The table below lists the elastic constant C12, density and transverse speed of sound of 9 crystals that contain potassium, all calculated with LDA in GPAW.

| crystal | C12 (GPa) | density (g/cm³) | transverse speed of sound (km/s) |
|---|---|---|---|
| KSnP (P6_3mc) | 23.6 | 3.795 | 2.4 |
| K2TeCl6 (Fm-3m) | 18.6 | 2.999 | 1.8 |
| KYS2 (R-3m) | 28.5 | 3.320 | 3.2 |
| KScO2 (R-3m) | 70.1 | 3.740 | 4.5 |
| KScTi2O6 (Fm-3m) | 111.7 | 4.176 | 5.1 |
| KLaO2 (R-3m) | 65.8 | 4.972 | 2.9 |
| KYO2 (R-3m) | 62.5 | 4.411 | 3.7 |
| KSnBi (P6_3mc) | 19.4 | 5.688 | 1.5 |
| KNbO2 (P6_3/mmc) | 117.4 | 5.701 | 4.3 |

Of all the crystals listed, KScTi2O6 has the highest transverse speed of sound (5.1 km/s) and KSnBi the lowest (1.5 km/s). As a rule, though not in every case, the crystals with a higher elastic constant C12 are also those with a higher transverse speed of sound. KLaO2 and KYS2 go against this tendency: with an elastic constant C12 of 65.8 GPa, KLaO2 exceeds KYS2 (28.5 GPa) in this respect, yet its transverse speed of sound, 2.9 km/s, is lower than that of KYS2, 3.2 km/s. Replacing one element by its heavier group neighbours lowers the transverse speed of sound at each step: KScO2 4.5 km/s, KYO2 3.7 km/s, KLaO2 2.9 km/s. For the 5 crystals that contain oxygen, the mean transverse speed of sound comes to 4.1 km/s, and for the rest it comes to 2.2 km/s.